Calculated shear modulus, volume per atom and Poisson's ratio of crystals of space group P3m1

For 13 crystals of space group P3m1, the shear modulus, volume per atom and Poisson's ratio listed here come from calculations with PET-OMAD-S, carried out in UPET 0.3.1.

\begin{tabular}{lrrr}
\hline
crystal & shear modulus (GPa) & volume per atom (Å³) & Poisson's ratio \\
\hline
TaNbVN3 & 208.5 & 9.955 & 0.225 \\
Hf2NbC2N & 166.1 & 11.575 & 0.231 \\
Al3In3PN5 & 24.9 & 14.029 & 0.412 \\
HfTiNb2C2N2 & 131.7 & 10.701 & 0.285 \\
Cd2PI & 11.9 & 30.942 & 0.328 \\
TaWMoP3 & 116.3 & 14.558 & 0.274 \\
In2BSb2P & 25.1 & 25.486 & 0.313 \\
MgCdHgS3 & 15.3 & 24.160 & 0.378 \\
HfNbWC3 & 159.6 & 11.101 & 0.265 \\
TiWSi2C4 & 75.9 & 11.607 & 0.334 \\
MgCdTe2 & 12.0 & 33.805 & 0.355 \\
Zn2HgS3 & 25.9 & 21.095 & 0.331 \\
Ag2ICl & 3.9 & 29.513 & 0.443 \\
\hline
\end{tabular}

The volume per atom and the shear modulus tend to pull in opposite directions: where the volume per atom is larger, the shear modulus is usually lower. The trend does not always hold. Hf2NbC2N has a larger volume per atom than HfTiNb2C2N2 (11.575 Å³ against 10.701 Å³), yet its shear modulus is higher: 166.1 GPa compared with 131.7 GPa. Hf2NbC2N and TiWSi2C4 are almost identical in volume per atom, at 11.575 Å³ and 11.607 Å³, yet their shear modulus differs clearly: 166.1 GPa against 75.9 GPa.